For 8 crystals that contain tantalum we calculated the band gap and effective hole mass with RPBE in SIESTA, and the table collects the results.

| crystal | structure | band gap (eV) | hole mass (mₑ) |
|---|---|---|---|
| TaPb2BiS6 | C2/m | 0.49 | 0.441 |
| TaNbTl6O8 | Amm2 | 1.27 | 0.777 |
| Ta2NbVO10 | Pm | 1.54 | 2.240 |
| Ta2O5 | Cmmm | 2.08 | 2.264 |
| Li2TaNbO6 | R3 | 3.44 | 2.012 |
| Sc2TaNbO8 | P2 | 3.48 | 2.622 |
| LiTaO3 | R-3 | 4.46 | 1.937 |
| KTaO3 | R-3 | 4.48 | 2.646 |

Of all the crystals here, KTaO3 has the largest effective hole mass, at 2.646 mₑ, and TaPb2BiS6 has the smallest, at 0.441 mₑ. If you sort by band gap, the effective hole mass tends to climb along with it. It is a tendency, not a strict rule. Not every pair fits. For LiTaO3 the band gap is 4.46 eV and for Ta2O5 it is 2.08 eV, so LiTaO3 is ahead there. Its effective hole mass, however, is smaller: 1.937 mₑ for LiTaO3, 2.264 mₑ for Ta2O5.

Keep in mind that RPBE usually gives band gaps smaller than measured. Whether all of these crystals can be made is not something these calculations show. Some exist only on paper.